The minimum direct gaps in this table belong to 12 crystals that contain lutetium and result from calculations with PBE in FLEUR. The column with the mean atomic mass follows from the formula and does not depend on the calculations.

| crystal | structure | minimum direct gap (eV) | mean atomic mass (u) |
|---|---|---|---|
| LuYAl2O6 | I-42m | 3.845 | 41.38 |
| LaLuSc2O6 | R32 | 3.790 | 49.98 |
| LuAlO3 | R3m | 3.650 | 49.99 |
| LuGa2InO6 | R3 | 2.223 | 52.52 |
| NaLuO2 | I4_1/amd | 3.904 | 57.49 |
| LuInCu2O4 | P-3m1 | 0.750 | 60.11 |
| LuYO3 | R-3c | 3.115 | 62.37 |
| Lu2MgO4 | I4/mmm | 3.361 | 62.61 |
| LaLuS3 | P3m1 | 2.320 | 82.01 |
| Lu2CdS4 | spinel | 1.125 | 84.37 |
| LuN | P4/nmm | 0.526 | 94.49 |
| LuNiSb | half-Heusler | 1.165 | 118.47 |

The minimum direct gap is largest for NaLuO2, at 3.904 eV, and smallest for LuN, at 0.526 eV. You can see a tendency for the mean atomic mass to be lower where the minimum direct gap is larger. Lu2MgO4 does not fit this tendency: its minimum direct gap is larger than that of LuGa2InO6 (3.361 eV against 2.223 eV), yet its mean atomic mass is higher, 62.61 u against 52.52 u. Another exception appears for LaLuS3 and LuInCu2O4. The minimum direct gap of LaLuS3 is larger than that of LuInCu2O4, at 2.320 eV versus 0.750 eV, but LaLuS3 has a higher mean atomic mass: 82.01 u compared with 60.11 u. The 8 crystals that contain oxygen have a mean minimum direct gap of 3.080 eV. The others average 1.284 eV.